Here we look at 12 crystals of space group R3. For each one, the table gives the formation energy and minimum optical phonon frequency, calculated with PBEsol using VASP 6.6.1.

| crystal | formation energy (eV/atom) | min. optical phonon at Γ (cm⁻¹) |
|---|---|---|
| LiTa2AgSe6 | -0.5661 | 42 |
| ScAlGa2Se6 | -0.7940 | 61 |
| LiTa2AgO6 | -2.4016 | 65 |
| ZnPbBi2O6 | -1.1970 | 85 |
| ZnSnBi2O6 | -1.4490 | 86 |
| ZnGeBi2O6 | -1.4727 | 89 |
| ZnSiBi2O6 | -1.7555 | 91 |
| MgHf2ZnO6 | -2.9902 | 115 |
| MgCdSn2O6 | -1.8569 | 118 |
| ZrTiMn2O6 | -2.5265 | 150 |
| LiAlSn2O6 | -2.1147 | 151 |
| Y3AlO6 | -3.4531 | 160 |

As a rule, crystals with a higher formation energy have a lower minimum optical phonon frequency, though the rule does not hold in every case. We can see an exception when we compare ZnGeBi2O6 with LiTa2AgO6. ZnGeBi2O6 has the higher formation energy (-1.4727 eV/atom against -2.4016 eV/atom), and yet its minimum optical phonon frequency of 89 cm⁻¹ is higher than the 65 cm⁻¹ of LiTa2AgO6. Consider the series ZnSiBi2O6 91 cm⁻¹, ZnGeBi2O6 89 cm⁻¹, ZnSnBi2O6 86 cm⁻¹, ZnPbBi2O6 85 cm⁻¹. Only one element changes here, each time to the next one down the same group, and the minimum optical phonon frequency goes down at each step.